This page collects calculated values of Debye temperature and Young's modulus for 11 crystals of space group P-3m1. All calculations were carried out in SevenNet with SevenNet-l3i5.

<table>
<tr><th>crystal</th><th>elastic Debye temperature (K)</th><th>Young's modulus (GPa)</th></tr>
<tr><td>SrCa2Sb2</td><td>176.02</td><td>30.7</td></tr>
<tr><td>In3CuAu2</td><td>128.76</td><td>32.6</td></tr>
<tr><td>Ag8OF3</td><td>202.19</td><td>52.2</td></tr>
<tr><td>Pb3Te2S</td><td>170.72</td><td>53.6</td></tr>
<tr><td>Cd2HgF6</td><td>249.28</td><td>62.6</td></tr>
<tr><td>Gd8SeS3O8</td><td>336.90</td><td>132.4</td></tr>
<tr><td>AlCo2</td><td>461.38</td><td>183.3</td></tr>
<tr><td>LuGa2InO6</td><td>461.78</td><td>191.5</td></tr>
<tr><td>TiTa2Co9</td><td>374.77</td><td>192.2</td></tr>
<tr><td>HfWN2</td><td>390.59</td><td>267.2</td></tr>
<tr><td>HfTi2N3</td><td>599.70</td><td>337.8</td></tr>
</table>

Among the crystals listed, HfTi2N3 has the highest Debye temperature, at 599.70 K, while In3CuAu2 has the lowest, at 128.76 K. A higher Young's modulus usually goes with a higher Debye temperature in this table. A case that does not fit is the comparison of TiTa2Co9 (Young's modulus 192.2 GPa, Debye temperature 374.77 K) with AlCo2 (Young's modulus 183.3 GPa, Debye temperature 461.38 K), where the higher Young's modulus is accompanied by a lower Debye temperature.